Overview of the estimated Vickers hardness and bulk modulus of crystals of four elements

I computed the estimated Vickers hardness and bulk modulus of 8 crystals of four elements at the PET-MAD-S 1.6 level with UPET, and the table below summarizes the values.

| crystal | structure | estimated Vickers hardness (GPa) | bulk modulus (GPa) |
|---|---|---|---|
| Al2Ga2InSb5 | R3m | 3.83 | 48 |
| GaIn2Sb2P | Cm | 4.12 | 51 |
| Ga2InSb2P | I-4m2 | 4.25 | 52 |
| In4AsP2N | P-42m | 4.43 | 75 |
| Ga5InSb4As2 | P3m1 | 4.63 | 52 |
| AlInBSb3 | Cm | 5.06 | 58 |
| Al5GaSb2As4 | Pmm2 | 5.31 | 61 |
| Ga3AsPN | P3m1 | 7.44 | 92 |

As a rule, though with some exceptions, I find a higher bulk modulus for crystals whose estimated Vickers hardness is higher. The tendency does not hold for AlInBSb3 and In4AsP2N. The estimated Vickers hardness of AlInBSb3 is higher (5.06 GPa, against 4.43 GPa for In4AsP2N). Its bulk modulus is lower (58 GPa, against 75 GPa). Of the crystals in the table, 4 contain arsenic. Their mean bulk modulus is 70 GPa, while that of the others is 52 GPa.